This page gives calculated minimum direct gaps for 12 crystals of space group R3m. The calculations were done in GPAW at the PW91 level. The structures used here come from an earlier relaxation with PBE. Unlike the other columns, the mean atomic mass needs no calculation beyond the formula.

| crystal | minimum direct gap (eV) | mean atomic mass (u) |
|---|---|---|
| SnPbTeS | 0.3 | 121.39 |
| ZnPbTeSe | 0.9 | 119.79 |
| GaAlSb2 | 0.1 | 85.06 |
| HfSnPb2O6 | 3.0 | 80.76 |
| ZrHfPb2O6 | 3.0 | 78.01 |
| SrHfCO | 1.0 | 73.53 |
| MgHgS2 | 0.8 | 72.25 |
| ZrTiPb2O6 | 2.8 | 64.95 |
| MgSnO3 | 1.5 | 38.20 |
| Zr2SiGeO8 | 4.6 | 34.26 |
| MgTiO3 | 3.2 | 24.03 |
| NaHClF | 4.8 | 19.61 |

The minimum direct gap ranges from 0.1 eV for GaAlSb2 up to 4.8 eV for NaHClF. There is a rough trend that the mean atomic mass is lower where the minimum direct gap is larger. HfSnPb2O6 and MgHgS2 do not follow this. The minimum direct gap of HfSnPb2O6 is larger (3.0 eV versus 0.8 eV), but its mean atomic mass of 80.76 u is higher than the 72.25 u of MgHgS2.